### A look at net spin moment per atom and band gap on the k-point mesh in crystals of space group Cm

For 11 crystals of space group Cm, the net spin moment per atom and band gap on the k-point mesh shown below come from calculations with r2SCAN, run in VASP 6.6.1. Structural relaxation was done beforehand, with PBE+U. Gaps under 0.1 eV are given as zero.

```
crystal      net moment per atom (μB)  gap on the k-point mesh (eV)
Ga6Ni2B4O17                      0.14                           2.0
Na3CrF7                          0.18                           1.9
Mg3Cr8NiO16                      0.07                           1.5
SrLaNi3O7                        0.00                           1.0
Zn4Co3NiO8                       0.06                           0.1
Mg3VGaO6                         0.00                           0.0
ZrMn9O15                         1.48                           0.0
LiNi2Rh3O8                       0.00                           0.0
RbCr3P5O19                       0.21                           0.0
Zn4FeCo3O8                       0.44                           0.0
CsFe2P6O18                       0.33                           0.0
```

The 5 crystals that contain nickel have a mean net spin moment per atom of 0.05 μB, the others one of 0.44 μB. No clear pattern links band gap on the k-point mesh and net spin moment per atom among these crystals.

Calculations of this kind cannot tell whether all of these crystals can actually be made, and some of them exist only on paper.